Nickel vacancies: density of states near the Fermi level, outward shift of the neighbours, maximum atomic spin moment and maximum shift of a host atom

This table covers 9 nickel vacancies. For each, it gives the density of states near the Fermi level, outward shift of the neighbours, maximum atomic spin moment and maximum shift of a host atom. We calculated them with PBE in VASP.

| crystal | crystal structure | defect | DOS within 0.4 eV of the Fermi level (states/eV per atom) | mean outward shift of neighbours (Å) | max. spin moment of an atom (μB) | max. shift of a host atom (Å) |
|---|---|---|---|---|---|---|
| Ni3Pd2 | I4/mmm | Ni vacancy (next to 4 Ni and 8 Pd), cell of 24 atoms | 1.5 | -0.011 | 0.80 | 0.04 |
| Ni2Pd | CdI2 type | Ni vacancy, cell of 26 atoms | 1.5 | -0.017 | 0.81 | 0.06 |
| Ni2Pt | CdI2 type | Ni vacancy, cell of 26 atoms | 1.4 | -0.020 | 0.81 | 0.05 |
| FeNi | R-3m | Ni vacancy, cell of 31 atoms | 1.1 | -0.023 | 2.59 | 0.04 |
| FeNi3 | Cu3Au type | Ni vacancy, cell of 31 atoms | 0.9 | -0.028 | 2.95 | 0.06 |
| MnNiSb | half-Heusler | Ni vacancy, cell of 23 atoms | 0.4 | -0.056 | 3.75 | 0.07 |
| MnInNi2 | Heusler | Ni vacancy, cell of 31 atoms | 0.7 | -0.062 | 3.65 | 0.13 |
| CoNiCu4 | R-3m | Ni vacancy, cell of 23 atoms | 1.0 | -0.123 | 1.67 | 0.15 |
| CoNiSi | half-Heusler | Ni vacancy, cell of 23 atoms | 1.1 | -0.353 | 0.86 | 0.72 |

Crystals with a higher density of states near the Fermi level mostly have a smaller maximum atomic spin moment. The Ni vacancy in FeNi and the Ni vacancy in CoNiCu4 break the pattern. The density of states near the Fermi level is 1.1 states/eV per atom for the Ni vacancy in FeNi and 1.0 states/eV per atom for the Ni vacancy in CoNiCu4. The maximum atomic spin moment is 2.59 μB for the Ni vacancy in FeNi and 1.67 μB for the Ni vacancy in CoNiCu4, so that of the Ni vacancy in FeNi is larger.